# Lattice parameter a and band gap of crystals of space group Imm2 that contain phosphorus, calculated values

The table below gives the lattice parameter a and band gap of 15 crystals of space group Imm2 that contain phosphorus, as calculated with PBE in Quantum ESPRESSO 7.5.

```
crystal     a (Å)  band gap (eV)
In7Sb4P3    4.493            0.0
In3SbAsP    4.427            0.0
In3SbP2     4.370            0.0
In5SbP4     4.309            0.0
Ga2In3As4P  4.210            0.0
AlIn2As2P   4.191            0.3
Al3SbAsP    4.115            1.1
Ga3SbP2     4.060            0.4
Al3SbP2     4.055            0.8
Al2BAs2P    3.715            0.6
Nb3AsP2     3.387            0.0
B3SbP2      3.371            0.6
AlGa4PN4    3.338            0.0
HfMoP2      3.262            0.0
TaVP2       3.229            0.0
```

The lattice parameter a ranges from 3.229 Å for TaVP2 to 4.493 Å for In7Sb4P3. Comparison of the lattice parameter a with the band gap reveals no consistent tendency in either direction. Averaged over the 6 crystals that contain indium, the lattice parameter a amounts to 4.333 Å. For the others, the average is 3.615 Å. A similar lattice parameter a, 3.371 Å for B3SbP2 and 3.338 Å for AlGa4PN4, is accompanied here by a distinct difference in band gap, 0.6 eV as compared with 0.0 eV.